Here, 8 crystals of space group R-3m are listed with their formation energy, density, effective electron mass and mean nearest-neighbour distance. Each value was computed with LDA in VASP.

| crystal | formation energy (eV/atom) | density (g/cm³) | electron mass (mₑ) | mean nearest-neighbour distance (Å) |
|---|---|---|---|---|
| RbKPb2O3 | −1.446 | 6.32 | 0.285 | 2.3796 |
| CdHgC2N4 | 0.146 | 6.25 | 0.643 | 1.5122 |
| Sc4InN5 | −1.841 | 5.41 | 0.352 | 2.2260 |
| ScAl2GaN4 | −1.434 | 5.12 | 0.458 | 2.0668 |
| CdCN2 | −0.069 | 5.01 | 0.698 | 1.5043 |
| Mg5Te3Se2 | −0.997 | 4.80 | 0.236 | 2.8152 |
| SiSn3S8 | −0.542 | 4.17 | 0.401 | 2.4211 |
| Li5Br2Cl3 | −1.936 | 2.99 | 0.494 | 2.5366 |

The table spans values of the mean nearest-neighbour distance from 1.5043 Å to 2.8152 Å. The top value is found for Mg5Te3Se2. The bottom value is found for CdCN2. When the effective electron mass is larger, the mean nearest-neighbour distance is usually smaller. Comparing Li5Br2Cl3 and Sc4InN5 shows an exception. The effective electron mass is larger for Li5Br2Cl3 (0.494 mₑ) than for Sc4InN5 (0.352 mₑ). The mean nearest-neighbour distance, however, is larger for Li5Br2Cl3 (2.5366 Å) than for Sc4InN5 (2.2260 Å).